The table below lists the calculated density and formation energy of 12 crystals of space group Pm, obtained with r2SCAN in VASP 6.6.1. Unlike the other columns, the mean atomic mass comes from the chemical formula, not from the calculations.

```
crystal       density (g/cm³)  formation energy (eV/atom)  mean atomic mass (u)
FeHSeO                  4.540                     −0.7246                    38
Zn3Cd3Te4S2             5.393                     −0.6039                    92
Zr7NiSi8                5.543                     −0.7877                    58
Nb2BiSbO10              5.743                     −1.9777                    48
Ni2Pd2Si3Ge             7.340                     −0.4033                    61
GaIn3Ag3Sb              7.771                      0.0558                   107
ZrTi2Pb3O9              7.843                     −2.6341                    64
Ni2PdPtSi3Ge            8.662                     −0.4871                    72
Ni2PdRuGe4              8.849                     −0.2976                    77
In3Tl5C6                9.220                      1.2710                   103
ZrTa3Si4                9.865                     −0.5457                    93
Ta5Pt3Si8              11.801                     −0.3799                   107
```

- At the top of the range stands Ta5Pt3Si8, with a density of 11.801 g/cm³. At the bottom stands FeHSeO, with 4.540 g/cm³.
- If the rows are compared pairwise, the one with the higher mean atomic mass usually also has the higher density.
- Against the tendency, Zn3Cd3Te4S2 combines a higher mean atomic mass than Ni2Pd2Si3Ge (92 u against 61 u) with a density that is lower (5.393 g/cm³ against 7.340 g/cm³).
- Why is Zn3Cd3Te4S2 less dense than Ni2Pd2Si3Ge despite its heavier atoms? Each atom occupies more space (28.429 Å³ against 13.775 Å³), and since density is mean atomic mass over volume per atom, this outweighs the extra mass.
- Averaged over the 3 crystals that contain oxygen, the density comes to 6.042 g/cm³, compared with 8.272 g/cm³ for the rest.
- For Zn3Cd3Te4S2 the mean atomic mass is 92 u, for ZrTa3Si4 it is 93 u, nearly equal. Their density, however, is 5.393 g/cm³ and 9.865 g/cm³ respectively.